The outward shift of the neighbours and defect formation energy of point defects in crystals that contain antimony

The table below lists the outward shift of the neighbours and defect formation energy of 12 point defects in crystals that contain antimony, all calculated at the PBE level with GPAW.

\begin{tabular}{lrrrr}
\hline
crystal & crystal structure & defect & mean outward shift of neighbours (Å) & defect formation energy (eV) \\
\hline
AlGa2SbAs2 & Imm2 & Ga vacancy (next to 4 As), cell of 29 atoms & -0.2 & 3.1 \\
B4SbP3 & P-43m & P-on-B antisite, cell of 32 atoms & 0.3 & 2.8 \\
Ga2SbAs & P3m1 & As vacancy, cell of 35 atoms & -0.7 & 2.3 \\
SnBiSbTe4 & – & Sb vacancy, sheet, cell of 27 atoms & 0.0 & 2.0 \\
BiSbTe2Se & – & Bi-on-Se antisite, sheet, cell of 20 atoms & 0.1 & 1.8 \\
Ga3Sb2As & P3m1 & As-on-Ga antisite (next to 3 As and 1 Sb), cell of 24 atoms & 0.1 & 1.4 \\
GeBiSbTe4 & – & Te vacancy (next to 3 Bi), sheet, cell of 27 atoms & -0.1 & 1.3 \\
InBi2SbTe6 & – & Te vacancy (next to 2 Bi and 1 In), sheet, cell of 19 atoms & 0.0 & 1.1 \\
BaPtSb & P-6m2 & Pt vacancy, cell of 23 atoms & 0.0 & 1.1 \\
BiSbTe3 & – & Te-on-Sb antisite, sheet, cell of 20 atoms & 0.1 & 0.9 \\
Ti4InSbC2 & P-6m2 & Ti-on-Sb antisite, cell of 32 atoms & 0.0 & 0.8 \\
Sb4Te5Se & – & Se-on-Te antisite (site 2 of 3), sheet, cell of 20 atoms & 0.0 & -0.2 \\
\hline
\end{tabular}

The defect formation energy does not appear to follow the outward shift of the neighbours in any consistent way here. Averaged over the 3 crystals that contain gallium, the defect formation energy is 2.3 eV, compared with 1.3 eV for the others. Each defect is treated as neutral, with its energy referred to the pure elements as the source or sink of atoms.